Calculated volume per atom and density for crystals that contain germanium

For each of 15 crystals that contain germanium, the table gives the volume per atom and density as calculated with PET-MAD-S 1.6 in UPET.

```json
[
  {"crystal": "NbWSi2Ge2", "structure": "P4mm", "volume per atom (Å³)": 14.72, "density (g/cm³)": 8.99},
  {"crystal": "Co4Si3Ge", "structure": "R3", "volume per atom (Å³)": 10.84, "density (g/cm³)": 7.52},
  {"crystal": "CaGe2", "structure": "P6_3mc", "volume per atom (Å³)": 23.52, "density (g/cm³)": 4.36},
  {"crystal": "TaNbW6Si6Ge2", "structure": "Fmm2", "volume per atom (Å³)": 15.02, "density (g/cm³)": 11.68},
  {"crystal": "Si7Ge2Sn", "structure": "R3m", "volume per atom (Å³)": 21.97, "density (g/cm³)": 3.48},
  {"crystal": "MgGeSbAs", "structure": "I2_12_12_1", "volume per atom (Å³)": 27.89, "density (g/cm³)": 4.37},
  {"crystal": "ZnCu2GeTeSe3", "structure": "P1", "volume per atom (Å³)": 23.13, "density (g/cm³)": 5.65},
  {"crystal": "PtGe4", "structure": "Ccce", "volume per atom (Å³)": 17.83, "density (g/cm³)": 9.05},
  {"crystal": "HfGe3O8", "structure": "Immm", "volume per atom (Å³)": 10.16, "density (g/cm³)": 7.14},
  {"crystal": "SiGeSn", "structure": "Ima2", "volume per atom (Å³)": 25.46, "density (g/cm³)": 4.77},
  {"crystal": "Ca2Ge", "structure": "P6_3/mmc", "volume per atom (Å³)": 26.32, "density (g/cm³)": 3.21},
  {"crystal": "Ge3Pb", "structure": "P3m1", "volume per atom (Å³)": 27.61, "density (g/cm³)": 6.39},
  {"crystal": "Cd2Ge2AsP3", "structure": "C2", "volume per atom (Å³)": 23.14, "density (g/cm³)": 4.83},
  {"crystal": "RhGe", "structure": "CsCl type", "volume per atom (Å³)": 14.09, "density (g/cm³)": 10.34},
  {"crystal": "CdGeN2", "structure": "P3m1", "volume per atom (Å³)": 13.55, "density (g/cm³)": 6.53}
]
```

TaNbW6Si6Ge2 has the highest density (11.68 g/cm³), while Ca2Ge has the lowest density (3.21 g/cm³). The volume per atom and the density broadly run in opposite directions: crystals with a larger volume per atom generally have a lower density. Ge3Pb and Si7Ge2Sn run against this: Ge3Pb has the larger volume per atom (27.61 Å³ against 21.97 Å³), yet its density is higher, 6.39 g/cm³ against 3.48 g/cm³. Mean atomic mass explains it: 106.3 u for Ge3Pb against 46.1 u for Si7Ge2Sn. As density is that mass divided by the volume per atom, this outweighs the larger volume per atom of Ge3Pb.

Whether each of these crystals can actually be made is not settled by such calculations. Some are known only on paper.